### Effective hole mass, band gap and effective electron mass in a set of crystals of four elements

Listed below are 6 crystals of four elements together with their effective hole mass, band gap and effective electron mass, each obtained from a PBEsol calculation in FLEUR MaX-R8.1. Structural relaxation was carried out separately, with LDA, before the present calculations were run.

```
crystal	hole mass (mₑ)	band gap (eV)	electron mass (mₑ)
LaYAl2O6 (R32)	1.0	4.508	1.22
Mg2TiGeO6 (R3)	1.6	3.375	1.41
Mg4ZnCdO6 (P2/m)	1.1	2.631	0.30
GaIn2BiO6 (R3)	2.0	1.687	0.57
YScAl2N4 (Pmmm)	0.3	0.583	0.20
Ca4SiI2Br2 (P-42m)	0.5	0.343	0.21
```

There is a general tendency for the band gap to be larger where the effective electron mass is larger, although the pattern is not strict. One departure from the trend involves Mg2TiGeO6 and LaYAl2O6. The effective electron mass is 1.41 mₑ for Mg2TiGeO6 and 1.22 mₑ for LaYAl2O6, whereas the band gap is 3.375 eV and 4.508 eV respectively, so the band gap of Mg2TiGeO6 is smaller despite its larger effective electron mass. At 1.41 mₑ, the effective electron mass of Mg2TiGeO6 exceeds that of every other entry, and at 0.20 mₑ, the effective electron mass of YScAl2N4 is below all the rest.